### Calculated bulk modulus, Young's modulus, lattice parameter a and density of crystals of space group Pmn2_1 that contain arsenic

We calculated the bulk modulus, Young's modulus, lattice parameter a and density of 8 crystals of space group Pmn2_1 that contain arsenic using SevenNet-0 as implemented in SevenNet. The table below collects the values.

| crystal | bulk modulus (GPa) | Young's modulus (GPa) | a (Å) | density (g/cm³) |
|---|---|---|---|---|
| Ru2AsP | 145 | 101.6 | 3.331 | 8.744 |
| MnCoAs2 | 121 | 131.3 | 3.435 | 7.950 |
| Mo2AsP | 174 | 127.7 | 3.306 | 7.791 |
| FeAsI | 117 | 120.3 | 3.645 | 7.350 |
| Tl2Ag2AsCl | 24 | 14.3 | 4.498 | 7.113 |
| In2AsP | 50 | 58.8 | 4.276 | 5.011 |
| GaInAsP | 56 | 62.5 | 4.097 | 4.863 |
| AlInAsP | 63 | 69.4 | 4.084 | 4.174 |

Among these crystals, Tl2Ag2AsCl had the largest lattice parameter a, at 4.498 Å, and Mo2AsP the smallest, at 3.306 Å. Ranked by lattice parameter a, the crystals stood in exactly the opposite sequence to their ranking by bulk modulus. For the 3 crystals that contain indium, the average lattice parameter a was 4.152 Å. The remaining crystals averaged 3.643 Å.